# Formation energy and density of states near the Fermi level across crystals that contain vanadium

Take 11 crystals that contain vanadium. Their formation energy and density of states near the Fermi level were worked out with PBE in VASP, and that is what the table shows. Unlike the other columns, the mean atomic mass follows from the formula alone.

| crystal | formation energy (eV/atom) | mean atomic mass (u) | DOS within 0.2 eV of the Fermi level (states/eV per atom) |
|---|---|---|---|
| HfVW (Imma) | −0.114 | 137.8 | 1.2 |
| TaNbV3Mn (R3m) | −0.204 | 80.3 | 0.5 |
| VNi2 (I4/mmm) | −0.212 | 56.1 | 0.8 |
| V2MnFe (P4/mmm) | −0.225 | 53.2 | 0.9 |
| VW2Si5Ge (Cm) | −0.300 | 70.2 | 0.3 |
| V6Cu2CO (P4/mmm) | −0.402 | 46.1 | 1.1 |
| Zr2TiVSi4 (Pmmm) | −0.434 | 49.2 | 0.5 |
| Ti3VSi4 (Pmmm) | −0.466 | 38.4 | 0.6 |
| Nb4V2C3 (C2/m) | −0.490 | 56.6 | 0.6 |
| V5C2N3 (R-3m) | −0.795 | 32.1 | 0.7 |
| ZrTi2V2N5 (Immm) | −1.393 | 35.9 | 0.6 |

Of all the crystals here, the formation energy is highest for HfVW (−0.114 eV/atom) and lowest for ZrTi2V2N5 (−1.393 eV/atom). There is a tendency here: where the formation energy is higher, the mean atomic mass is usually higher too. The tendency does not hold for every pair. V6Cu2CO has the higher formation energy (−0.402 eV/atom against −0.490 eV/atom for Nb4V2C3), yet its mean atomic mass of 46.1 u is lower than that of Nb4V2C3, at 56.6 u.